We list below the longitudinal speed of sound, density and band gap of 17 crystals that contain lithium. None of these numbers is measured: all come from r2SCAN+D3(BJ) calculations run in GPAW.

```
crystal       structure  longitudinal speed of sound (km/s)  density (g/cm³)  band gap (eV)
Li3P              Fm-3m                                7.99            1.696          1.974
Li2S       antifluorite                                7.39            1.685          3.860
LiZnP      half-Heusler                                6.36            3.783          1.549
LiMg          CsCl type                                6.36            1.320          0.000
Li3As             Fm-3m                                5.76            2.870          1.664
LiZnAs     half-Heusler                                5.15            4.857          1.340
Li2Se      antifluorite                                5.09            2.933          3.455
Li3BrCl2         I4/mmm                                5.00            2.696          6.666
LiMg2Ag         Heusler                                4.94            3.807          0.000
Li6IBrCl4          Cmmm                                4.60            2.855          5.987
LiInS2            I-42d                                4.38            3.446          2.746
LiMg2Hg         Heusler                                4.14            5.699          0.000
Li2Te      antifluorite                                4.00            3.481          2.907
LiPSe2               Cc                                3.60            3.880          0.956
LiInTe2           I-42d                                3.02            4.816          1.982
LiPb          CsCl type                                2.66            8.239          0.000
LiHg          CsCl type                                2.60            9.803          0.000
```

The longitudinal speed of sound ranges from 2.60 km/s for LiHg up to 7.99 km/s for Li3P. As a rule of thumb, a higher density goes with a lower longitudinal speed of sound in this table, with some exceptions. One exception: LiZnP has a higher density than Li6IBrCl4 (3.783 g/cm³ against 2.855 g/cm³), while its longitudinal speed of sound is higher (6.36 km/s against 4.60 km/s).